Below are the maximum gap near the Fermi level and maximum atomic spin moment of 10 point defects in crystals that contain oxygen. The values come from PBEsol calculations done in GPAW 26.7.0, not from measurement.

```
crystal,crystal structure,defect,max. gap near the Fermi level (eV),max. spin moment of an atom (μB)
Si2CO6,C2,25% B,6.09,0.13
SiO2,C2/c,"B-doped, cell of 24 atoms",5.47,0.15
Ti3SiO8,P-4m2,"H-doped, cell of 24 atoms",3.35,0.25
SiGe3O8,C2,6.25% Cl,1.97,0.22
MgZnO2,R-3m,"N-doped, +2.4% biaxial strain in the (0001) plane, cell of 28 atoms",1.77,0.20
SiGeN2O,Cm,"N vacancy (next to 1 Ge and 2 Si), cell of 29 atoms",1.71,0.16
TiO2,I4_1/amd,"10% V, +0.75% biaxial strain in the (001) plane",1.63,0.76
K2NiO2,I4/mmm,"Ba-doped, −1% biaxial strain in the (001) plane, cell of 25 atoms",0.56,1.20
TiMnO3,R3c,"Cr-doped, cell of 40 atoms",0.53,4.05
FeBO3,R-3c,"Mn-doped, cell of 40 atoms",0.39,3.80
```

The largest maximum gap near the Fermi level belongs to Si2CO6 with 25% B, at 6.09 eV. The smallest belongs to Mn-doped FeBO3, at 0.39 eV. As a rule, the maximum atomic spin moment tends to be smaller where the maximum gap near the Fermi level is larger. Compare H-doped Ti3SiO8 and the N vacancy in SiGeN2O: H-doped Ti3SiO8 has a larger maximum gap near the Fermi level, 3.35 eV against 1.71 eV, and still its maximum atomic spin moment of 0.25 μB is larger than the 0.16 μB of the N vacancy in SiGeN2O.